## Films that contain arsenic: surface energy and minimum direct gap

This table contains calculated surface energy and minimum direct gap for 12 films that contain arsenic. Method: LDA. Program: unnamed code.

```
crystal,crystal structure,film,surface energy (J/m²),minimum direct gap (eV)
AlAs(10-10),wurtzite,13.9 Å,0.794,1.58
Al2Ga2As3P(11-20),R3m,7.9 Å,0.874,1.44
GaInSbAs(11-20),R3m,4.3 Å,0.428,1.43
Zn2AsBr(11-20),R3m,6.1 Å,0.368,1.39
NaYAsBr(11-20),R3m,4.1 Å,0.696,1.37
Hg2AsI(11-20),R3m,8.9 Å,0.182,1.15
Ga2AsP(11-20),R3m,9.7 Å,0.883,1.03
Ga5AsP2N2(11-20),R3m,7.2 Å,0.543,0.99
In3AsP2(11-20),P3m1,6.2 Å,0.767,0.74
AlGaBiAs(11-20),R3m,8.4 Å,0.508,0.69
Ga2BiAs(11-20),R3m,8.4 Å,0.502,0.62
In4As3N(11-20),R3m,8.1 Å,0.439,0.61
```

In4As3N(11-20) has the smallest minimum direct gap in the table, at 0.61 eV. The largest minimum direct gap, 1.58 eV, is found for AlAs(10-10). A relation between minimum direct gap and surface energy cannot be made out from these values. Zn2AsBr(11-20) and NaYAsBr(11-20) have nearly the same minimum direct gap (1.39 eV and 1.37 eV), but their surface energy differs clearly: 0.368 J/m² and 0.696 J/m².